Change in volume per atom and distance to the site's neighbours of point defects in crystals that contain arsenic

Here are 13 point defects in crystals that contain arsenic, each with its change in volume per atom and distance to the site's neighbours as calculated with SevenNet-0 in SevenNet.

```
crystal      crystal structure                                                                defect  change in volume (%)  mean distance to neighbours (Å)
AlGaAsN                   P3m1                                                                 25% C                 -0.41                             1.95
Al5SbAs3P                  R3m                                             C-doped, cell of 40 atoms                 -2.89                             2.04
Al3Ga4As5P2                R3m                                            Fe-doped, cell of 42 atoms                 -1.64                             2.27
InAs                  wurtzite                                             O-doped, cell of 36 atoms                 -1.67                             2.31
Ga4SbAsP2                  R3m                                            Si-doped, cell of 32 atoms                 -1.86                             2.42
GaAs                  wurtzite                                            Si-doped, cell of 36 atoms                 -0.41                             2.43
Al4SbAs2P                P-42m                                            Si-doped, cell of 64 atoms                  0.40                             2.45
In3AsP2                   Imm2                                                                20% Si                  0.19                             2.59
Zn2GeSnAs4                 I-4                                            In-doped, cell of 40 atoms                 -0.09                             2.65
Al2AsP                     R3m  Pb-doped, −1.2% biaxial strain in the (0001) plane, cell of 28 atoms                  1.84                             2.69
GaAl3As4                 P-3m1                                            Ge-doped, cell of 32 atoms                  0.58                             2.70
AlInAsP                   P3m1                                            Te-doped, cell of 36 atoms                  1.06                             2.80
Ca2AsH                  P4/mmm                                             S-doped, cell of 32 atoms                 -1.59                             3.04
```

S-doped Ca2AsH has the largest distance to the site's neighbours in the table, at 3.04 Å. AlGaAsN with 25% C has the smallest distance to the site's neighbours, at 1.95 Å. Crystals with a larger distance to the site's neighbours tend to have a larger change in volume per atom as well. S-doped Ca2AsH and Si-doped Al4SbAs2P run the other way. The distance to the site's neighbours of S-doped Ca2AsH, at 3.04 Å, is larger than the 2.45 Å of Si-doped Al4SbAs2P, yet the change in volume per atom of S-doped Ca2AsH is smaller, at -1.59 % against 0.40 %. The distance to the site's neighbours of Si-doped Ga4SbAsP2 (2.42 Å) is close to that of Si-doped Al4SbAs2P (2.45 Å). Their change in volume per atom, however, differs clearly, at -1.86 % against 0.40 %.